For 13 crystals that contain nitrogen, the electron–phonon coupling constant, electron mean free path at 300 K and density of states near the Fermi level were calculated with PBEsol using the unnamed plane-wave code, and the results are collected in the table.

| crystal | electron–phonon coupling λ | electron mean free path at 300 K (nm) | DOS within 0.2 eV of the Fermi level (states/eV per atom) |
|---|---|---|---|
| Zr4CN2 (I-4m2) | 0.70 | 3.1 | 0.611 |
| TaNbN (P4/nmm) | 0.62 | 4.0 | 0.549 |
| Ti2N (rutile) | 0.32 | 6.4 | 0.475 |
| In3AsN2 (P3m1) | 0.36 | 11.6 | 0.160 |
| TiTa2NbN4 (Pmm2) | 0.27 | 6.4 | 0.446 |
| Ta3VN2 (P3m1) | 0.45 | 6.3 | 0.445 |
| NbN (Cm) | 0.52 | 3.7 | 0.393 |
| HfNbN2 (Pmm2) | 0.45 | 4.5 | 0.533 |
| ZrHfCN (P3m1) | 0.51 | 6.0 | 0.311 |
| HfTiN2 (P-6m2) | 0.34 | 9.2 | 0.270 |
| Nb4MoC2N3 (P-6m2) | 0.24 | 7.8 | 0.344 |
| ZrHf2TaN4 (P3m1) | 0.44 | 6.0 | 0.339 |
| TaMo3N4 (P-6m2) | 1.02 | 3.4 | 0.328 |

The electron–phonon coupling constant ranged from 0.24 for Nb4MoC2N3 to 1.02 for TaMo3N4, so these two crystals had the smallest and the largest electron–phonon coupling constant in the set. A longer electron mean free path at 300 K tended to go with a smaller electron–phonon coupling constant in this set.

The tendency did not hold for In3AsN2 and TiTa2NbN4. Although the electron mean free path at 300 K of In3AsN2 was longer (11.6 nm, compared with 6.4 nm), its electron–phonon coupling constant came out larger (0.36, compared with 0.27). Averaged over the 3 crystals that contain titanium, the electron–phonon coupling constant was 0.31. For the other crystals, the mean was 0.53.